## How crystals of space group F-43m that contain germanium compare: band gaps

Below are calculated band gaps for 10 crystals of space group F-43m that contain germanium. The calculations used r2SCAN and ran in GPAW. Before these calculations, the structures had been relaxed with PBEsol. One column needs no calculation. The mean atomic mass comes straight from the formula.

```
crystal    band gap (eV)  mean atomic mass (u)
MnCoNiGe            0.00                 61.30
MnNiAuGe            0.00                 95.81
ZnCoRuGe            0.00                 74.50
CsRbGeI6            0.00                116.93
Li2ZnGe             0.28                 37.97
SiGeO4              5.04                 27.45
Si5GeN8             4.11                 23.22
Mg4SiGeO8           4.75                 23.28
Si8Ge7C             0.00                 46.57
Hf5GeN8             1.19                 76.94
```

Split the table in two. The 4 crystals that contain silicon average 3.48 eV in band gap, the rest 0.24 eV. In most cases, the crystal with the larger band gap has the lower mean atomic mass. Not every crystal fits. Hf5GeN8 has a larger band gap than Si8Ge7C, 1.19 eV against 0.00 eV. Yet its mean atomic mass is higher, 76.94 u against 46.57 u.